**Crystals with the rock-salt structure and their bulk modulus and density of states near the Fermi level**

The bulk modulus and density of states near the Fermi level of 12 crystals with the rock-salt structure follow. They were calculated with Quantum ESPRESSO, using PBEsol.

```
crystal,bulk modulus (GPa),DOS within 0.2 eV of the Fermi level (states/eV per atom)
SnSb,59.7,0.440
YS,104.0,0.442
LaSb,57.7,0.151
InP,86.0,0.529
TiC,268.7,0.149
NbC,321.9,0.360
LaP,78.2,0.129
ScBi,65.0,0.197
ScP,105.0,0.132
HgTe,60.9,0.550
InSe,59.6,0.480
SnN,146.2,0.455
```

In this table the density of states near the Fermi level and the bulk modulus show no clear relation. NbC has the highest bulk modulus in the table, 321.9 GPa. LaSb has the lowest bulk modulus, 57.7 GPa. The density of states near the Fermi level is almost equal for LaSb (0.151 states/eV per atom) and TiC (0.149 states/eV per atom). The bulk modulus is not: 57.7 GPa against 268.7 GPa.